## Single layers: electron affinity, ionisation energy, minimum direct gap and mean nearest-neighbour distance

For 18 single layers, the table gives the electron affinity, ionisation energy, minimum direct gap and mean nearest-neighbour distance as calculated with PBE in CP2K 2026.2.

```
crystal    electron affinity (eV)  ionisation energy (eV)  minimum direct gap (eV)  mean nearest-neighbour distance (Å)
Sc2CdSe4                     4.17                   5.538                    1.482                               2.5769
PbF2                         3.57                   7.024                    4.607                               2.5079
ZrHf2Se6                     5.12                   5.703                    0.666                               2.6803
AlBAs2                       3.82                   5.135                    1.562                               2.0672
BiTeCl                       4.37                   6.114                    1.918                               2.7706
ZrPtSe4                      5.00                   5.251                    0.693                               2.6008
PbSb2Te4                     4.43                   5.197                    1.033                               3.1268
GaP                          4.30                   5.389                    1.997                               2.2660
P2Te2Se                      3.04                   3.781                    0.828                               2.7398
Bi4Sb2Se9                    5.28                   5.865                    0.799                               2.8922
AlBP2                        3.61                   5.330                    1.797                               1.9678
YCl3                         3.44                   8.471                    5.060                               2.6508
Zr2TiSe6                     5.37                   5.530                    0.605                               2.6259
TaReSe4                      4.09                   5.204                    1.234                               2.5444
NiPtO4                       6.98                   7.536                    0.557                               1.9335
AgPb4ClO4                    2.55                   5.287                    2.802                               2.3279
MgCl2                        2.94                   8.780                    5.844                               2.5521
AlBN2                        1.79                   5.356                    3.569                               1.5387
```

In most cases, a crystal with a larger electron affinity has a smaller minimum direct gap. Compare GaP with P2Te2Se. The electron affinity of GaP is larger (4.30 eV against 3.04 eV), while its minimum direct gap is larger (1.997 eV against 0.828 eV). Similar electron affinity does not mean similar minimum direct gap. For PbF2 and AlBP2 the electron affinity is 3.57 eV and 3.61 eV, the minimum direct gap 4.607 eV and 1.797 eV.